We calculated the density of states near the Fermi level and Fermi velocity of 10 crystals of three elements with vdW-DF-cx, using VASP. The results are summarized in the table. The crystal structures had been relaxed with PBEsol before these calculations.

```
crystal  structure  DOS within 0.2 eV of the Fermi level (states/eV per atom)  mean Fermi velocity (×10⁵ m/s)
MnFeCo        P3m1                                                       1.40                           2.871
MnFeNi        P3m1                                                       1.32                           2.732
FeCo2Ni     P4/mmm                                                       1.15                           2.802
HfNbMo2       P2/m                                                       1.05                           4.368
ScNbMo2       P2/m                                                       1.00                           4.033
MgNbMo2       P2/m                                                       0.74                           4.029
GeBiTe2       R-3m                                                       0.49                           9.752
HfVN2        P-6m2                                                       0.44                           3.295
TaNbN2       P-3m1                                                       0.27                           4.375
Si2GeC         R3m                                                       0.24                           8.233
```

Crystals with a higher density of states near the Fermi level tend to have a lower Fermi velocity. Compare HfNbMo2 with HfVN2: the density of states near the Fermi level is 1.05 states/eV per atom for HfNbMo2 and 0.44 states/eV per atom for HfVN2, so HfNbMo2 has the higher density of states near the Fermi level. Its Fermi velocity, however, is higher, 4.368 ×10⁵ m/s against 3.295 ×10⁵ m/s.

Taking only the 3 crystals that contain iron, the density of states near the Fermi level averages 1.29 states/eV per atom. The remaining crystals average 0.60 states/eV per atom. Among these crystals, MnFeCo has the highest density of states near the Fermi level (1.40 states/eV per atom) and Si2GeC the lowest (0.24 states/eV per atom).